### A computational survey of defect formation energy and maximum shift of a host atom in carbon vacancies

Calculated values of the defect formation energy and maximum shift of a host atom are presented for 10 carbon vacancies. The calculations were carried out with Quantum ESPRESSO 7.5 at the PBEsol level.

| crystal | crystal structure | defect | defect formation energy (eV) | max. shift of a host atom (Å) |
|---|---|---|---|---|
| HfC | I4/mmm | C vacancy, +1% biaxial strain in the (001) plane, cell of 31 atoms | −0.7 | 0.08 |
| Si7C | P-4m2 | C vacancy, cell of 31 atoms | 0.4 | 0.36 |
| ZrSiC2 | P3m1 | C vacancy (site 6 of 8), cell of 47 atoms | 1.3 | 0.22 |
| Mg3TeC | Pm-3m | C vacancy, cell of 34 atoms | 1.4 | 0.10 |
| GeSiC2 | P6_3mc | C vacancy (next to 3 Ge and 1 Si), cell of 31 atoms | 2.3 | 0.04 |
| Zr3TiC4 | Pm-3m | C vacancy (next to 6 Zr), cell of 31 atoms | 1.2 | 0.06 |
| TiMoC | P3m1 | C vacancy, cell of 26 atoms | 2.3 | 0.11 |
| Zr2HfCN2 | P-3m1 | C vacancy, cell of 23 atoms | 1.7 | 0.06 |
| Nb2CS | P6_3/mmc | C vacancy, cell of 31 atoms | 1.1 | 0.06 |
| ZrHf2CN2 | Imm2 | C vacancy, cell of 29 atoms | 1.8 | 0.09 |

Comparison of the defect formation energy with the maximum shift of a host atom reveals no consistent trend across these crystals. The mean maximum shift of a host atom is 0.21 Å for the 3 crystals that contain silicon and 0.08 Å for all others. Only neutral defects are considered, and their energies correspond to atoms being exchanged with the pure elements.